Using VASP with r2SCAN+rVV10, we calculated the mean nearest-neighbour distance and density of states near the Fermi level of 14 crystals that contain lead. The results are tabulated here.

```
crystal      structure  mean nearest-neighbour distance (Å)  DOS within 0.2 eV of the Fermi level (states/eV per atom)
Si4Ge2PbC3         R3m                                 2.09                                                       0.14
GeSn2Pb2          Imm2                                 2.79                                                       0.17
PtPb         NiAs type                                 2.80                                                       0.46
YPb3        Cu3Au type                                 3.42                                                       0.55
Ge2Pb3C          I-4m2                                 2.56                                                       0.26
MgPbS2           P-6m2                                 2.53                                                       0.15
Si4Ge2PbC3        Imm2                                 2.04                                                       0.13
WPbSe2S2          P3m1                                 2.61                                                       0.33
Na2LiPb          F-43m                                 3.18                                                       0.51
GeSnPb2          P-4m2                                 2.80                                                       0.17
SiPbC2            Pmm2                                 1.89                                                       0.30
SiSn2Pb            R3m                                 2.68                                                       0.09
Na2InPb          F-43m                                 3.26                                                       0.59
SnPb            P4/mmm                                 3.09                                                       0.56
```

A larger mean nearest-neighbour distance mostly goes with a higher density of states near the Fermi level, though not in every case. For SiSn2Pb and SiPbC2, the trend is reversed: 2.68 Å against 1.89 Å in mean nearest-neighbour distance, but 0.09 states/eV per atom against 0.30 states/eV per atom in density of states near the Fermi level, so the density of states near the Fermi level of SiSn2Pb is lower. Likewise, GeSnPb2 shows a larger mean nearest-neighbour distance than WPbSe2S2 (2.80 Å versus 2.61 Å), while its density of states near the Fermi level (0.17 states/eV per atom) is lower than that of WPbSe2S2 (0.33 states/eV per atom). With a mean nearest-neighbour distance of 2.79 Å, GeSn2Pb2 is close to PtPb (2.80 Å). Their densities of states near the Fermi level, however, are 0.17 states/eV per atom and 0.46 states/eV per atom. Across the set, mean nearest-neighbour distance spans 1.89 Å (SiPbC2) to 3.42 Å (YPb3).